I ran 13 crystals that contain aluminium through the unnamed code at the PBEsol level. The table gives their Young's modulus, electron mean free path at 300 K and elastic constant C12.

```
crystal,Young's modulus (GPa),electron mean free path at 300 K (nm),C12 (GPa)
Hf2NbAlN4 (I-4m2),428,4.77,127.5
Al2CuRh3 (P4/mmm),262,15.10,162.4
ZrHf3Al2C2 (P3m1),257,11.78,68.0
AlNi5As (P4/mmm),232,28.91,139.2
TaAlCoCu (P4mm),225,6.84,153.1
TiAl2Co (P4/mmm),225,6.52,79.8
TiTaAlRh (P4mm),221,4.29,79.4
Al3CuPt (P3m1),190,19.88,92.6
ZrAlNi2 (P6_3/mmc),178,5.02,122.5
Ti2Al5Mo (P4/mmm),172,4.50,133.3
Nb3Al5 (P4/mmm),161,4.90,154.9
Y6Al2N (Fm-3m),112,5.47,40.4
Al2CuAg (P3m1),84,12.95,86.2
```

TiTaAlRh has the shortest electron mean free path at 300 K here, 4.29 nm. At the other end is AlNi5As, with 28.91 nm. Sorting by electron mean free path at 300 K doesn't put the Young's moduli in any clear order.

The calculations say nothing about whether each crystal can be made. Some of them exist only on paper.